We look at 6 crystals that contain titanium in this table. The columns hold the density of states at the Fermi level and Fermi velocity. Every value was calculated with FLEUR using PBE.

```
crystal,DOS at the Fermi level (states/eV per atom),mean Fermi velocity (×10⁵ m/s)
ZrTi2 (I4/mmm),1.76,2.6
MgTiTlAg (F-43m),0.70,2.6
Ti2CuAg (P4mm),0.62,3.8
HfTiN2 (P-3m1),0.41,4.1
HfTiN2 (P-6m2),0.30,4.8
TiN (rock salt),0.43,7.0
```

- Which crystal has the highest density of states at the Fermi level? It is ZrTi2, at 1.76 states/eV per atom. The lowest belongs to HfTiN2 (P-6m2), at 0.30 states/eV per atom.
- A rough rule holds in this set. A higher Fermi velocity tends to come with a lower density of states at the Fermi level. Treat it as a tendency only.
- Here is a case that breaks the rule. TiN has a Fermi velocity of 7.0 ×10⁵ m/s, HfTiN2 (P-3m1) one of 4.1 ×10⁵ m/s. So the Fermi velocity is higher for TiN. Its density of states at the Fermi level is 0.43 states/eV per atom, though, and that is higher than 0.41 states/eV per atom for HfTiN2 (P-3m1).
- Compare two groups. Group one: the 3 crystals that contain nitrogen, with a mean density of states at the Fermi level of 0.38 states/eV per atom. Group two: the rest, with 1.03 states/eV per atom.